Calculated values of elastic constant C44 and mean nearest-neighbour distance for crystals that contain platinum

The table lists 10 crystals that contain platinum together with their elastic constant C44 and mean nearest-neighbour distance, calculated with PBEsol in the unnamed plane-wave code.

| crystal | structure | C44 (GPa) | mean nearest-neighbour distance (Å) |
|---|---|---|---|
| PdPt3 | Cu3Au type | 92 | 2.7605 |
| Mg2TaPt3 | P4/mmm | 104 | 2.7561 |
| AlPt3 | Cu3Au type | 131 | 2.7391 |
| TiNbPtRu | P4mm | 86 | 2.6403 |
| NbCuPtRu | P4mm | 88 | 2.6370 |
| Ti2Al2Cu2PtIr | P-4m2 | 92 | 2.6172 |
| Al5Ni2PtRu2 | P4/mmm | 109 | 2.5219 |
| PtRhSi | half-Heusler | 57 | 2.4255 |
| SrPt6B2 | P6/mmm | 17 | 2.2398 |
| PtSnO2 | R-3m | 18 | 2.0620 |

The elastic constant C44 and the mean nearest-neighbour distance tend to rise together across the table. A counterexample is provided by Al5Ni2PtRu2 and TiNbPtRu. The elastic constant C44 is 109 GPa for Al5Ni2PtRu2 and 86 GPa for TiNbPtRu, so that of Al5Ni2PtRu2 is higher. The mean nearest-neighbour distance is 2.5219 Å for Al5Ni2PtRu2 and 2.6403 Å for TiNbPtRu, so that of Al5Ni2PtRu2 is smaller.